# Calculated shear modulus, elastic constant C11, elastic constant C12 and volume per atom of crystals of two elements

Shown below are 8 crystals of two elements with their shear modulus, elastic constant C11, elastic constant C12 and volume per atom. All values were calculated with WC using Quantum ESPRESSO.

| crystal | shear modulus (GPa) | C11 (GPa) | C12 (GPa) | volume per atom (Å³) |
|---|---|---|---|---|
| LaMg (CsCl type) | 21.2 | 48.60 | 31.6 | 29.951 |
| MgSc (CsCl type) | 29.4 | 65.75 | 43.8 | 22.795 |
| HgS (zinc blende) | 15.1 | 70.05 | 54.6 | 25.606 |
| SiO2 (P3_121) | 38.8 | 72.77 | 3.5 | 12.876 |
| ZnSe (zinc blende) | 28.6 | 90.09 | 54.8 | 22.342 |
| Al2Co (antifluorite) | 52.6 | 202.28 | 86.2 | 14.684 |
| Al3Rh (Cu3Au type) | 48.7 | 214.93 | 111.3 | 14.220 |
| TiPd3 (Cu3Au type) | 100.7 | 306.09 | 159.3 | 14.573 |

There is a tendency for the volume per atom to be smaller where the shear modulus is higher. The trend does not hold everywhere. Compared with SiO2, Al2Co has a higher shear modulus (52.6 GPa against 38.8 GPa), but its volume per atom is larger (14.684 Å³ against 12.876 Å³). Among these crystals, the volume per atom is largest for LaMg and smallest for SiO2, at 29.951 Å³ and 12.876 Å³ respectively.